Calculated mean nearest-neighbour distance, density of states near the Fermi level and formation energy for crystals of space group P3m1 that contain tin

We ran PBEsol calculations in VASP for 12 crystals of space group P3m1 that contain tin. The table gives the resulting mean nearest-neighbour distance, density of states near the Fermi level and formation energy for each of them.

```
crystal     mean nearest-neighbour distance (Å)  DOS within 0.2 eV of the Fermi level (states/eV per atom)  formation energy (eV/atom)
TiSnTe                                     2.75                                                      0.619                       -0.34
AgAuPd2Sn2                                 2.78                                                      0.333                       -0.27
Nb2CoCuSn2                                 2.61                                                      0.795                       -0.12
In2NiSn                                    2.74                                                      0.508                        0.02
Si3Ge4Sn                                   2.42                                                      0.047                        0.07
Si2Ge3Sn3                                  2.53                                                      0.078                        0.09
Ga5GeSn2                                   2.61                                                      0.433                        0.11
CuAgSn                                     2.68                                                      0.327                        0.16
Si3SnPbC3                                  2.03                                                      0.246                        0.42
GeSn4C                                     2.49                                                      0.391                        0.73
Ge3Sn2C3                                   2.05                                                      0.320                        0.74
GeSn5C4                                    2.23                                                      0.348                        0.76
```

Looking at the mean nearest-neighbour distance column, the values range from 2.03 Å for Si3SnPbC3 up to 2.78 Å for AgAuPd2Sn2. On the whole, a larger mean nearest-neighbour distance tends to come with a lower formation energy. This does not hold for CuAgSn and Si3Ge4Sn. The mean nearest-neighbour distance of CuAgSn is larger (2.68 Å against 2.42 Å), but its formation energy of 0.16 eV/atom is higher than the 0.07 eV/atom of Si3Ge4Sn.

A calculation of this kind doesn't tell us whether a crystal can be made. Some of the crystals listed here exist only on paper.